The table lists mean nearest-neighbour distance, elastic constant C12 and elastic constant C11 for 10 crystals of space group P4/mmm, calculated with r2SCAN in VASP. Unlike the other columns, the mean atomic mass comes from the formula and was not calculated.

| crystal | mean nearest-neighbour distance (Å) | mean atomic mass (u) | C12 (GPa) | C11 (GPa) |
|---|---|---|---|---|
| NaLaAsI | 3.075 | 91 | 44.81 | 95.9 |
| Sn2TeS | 3.063 | 99 | 51.11 | 87.2 |
| MnIn2 | 2.817 | 95 | 2.42 | 100.6 |
| VIr | 2.661 | 122 | 141.71 | 524.8 |
| LuBi2ClO4 | 2.383 | 87 | 105.25 | 190.6 |
| BaTaPO2 | 2.337 | 76 | 143.20 | 279.0 |
| HfTiC2 | 2.245 | 63 | 137.76 | 502.1 |
| NbMoC2 | 2.211 | 53 | 262.24 | 569.1 |
| KLaHf2O6 | 2.202 | 63 | 76.30 | 349.9 |
| CaMgH4 | 2.156 | 11 | 41.36 | 95.8 |

No crystal here exceeds the elastic constant C11 of NbMoC2, which is 569.1 GPa, and none falls below that of Sn2TeS, which is 87.2 GPa. Crystals with a higher elastic constant C11 mostly have a higher elastic constant C12 as well. MnIn2 and Sn2TeS go against this. The elastic constant C11 is 100.6 GPa for MnIn2 and 87.2 GPa for Sn2TeS, while the elastic constant C12 is 2.42 GPa for MnIn2 and 51.11 GPa for Sn2TeS, so MnIn2 has the lower elastic constant C12 despite its higher elastic constant C11. Another case that does not fit is HfTiC2 compared with BaTaPO2. With 502.1 GPa, HfTiC2 has a higher elastic constant C11 than BaTaPO2 with 279.0 GPa, and still the elastic constant C12 of HfTiC2 (137.76 GPa) is lower than that of BaTaPO2 (143.20 GPa).